## Crystals that contain silicon compared by band gaps

This section collects band gaps for 9 crystals that contain silicon. The values are results of PBE calculations carried out with ABINIT. The mean atomic mass listed in the table is not a calculated result. It follows directly from the chemical formula.

| crystal | structure | mean atomic mass (u) | band gap (eV) |
|---|---|---|---|
| TiWSi2 | P-6m2 | 72 | 0.000 |
| Si2GeSnO8 | Pm | 31 | 2.063 |
| Cs2Na2SiO4 | P-1 | 45 | 2.939 |
| BaSi2 | P4_332 | 64 | 0.000 |
| MoSi2 | fluorite | 51 | 0.000 |
| Si3N4 | I-43d | 20 | 4.059 |
| ZnSiN2 | R-3m | 30 | 2.213 |
| Si4Ge | Imma | 37 | 0.499 |
| SnSiO4 | Pmn2_1 | 35 | 1.686 |

There is a general tendency for the mean atomic mass to be lower in crystals whose band gap is larger. An exception is found in Cs2Na2SiO4 and Si2GeSnO8. The band gap is 2.939 eV for Cs2Na2SiO4 and 2.063 eV for Si2GeSnO8, so Cs2Na2SiO4 has the larger band gap, while its mean atomic mass, 45 u, is higher than that of Si2GeSnO8, 31 u.

As is usual for PBE, the calculated band gaps are likely smaller than measured ones.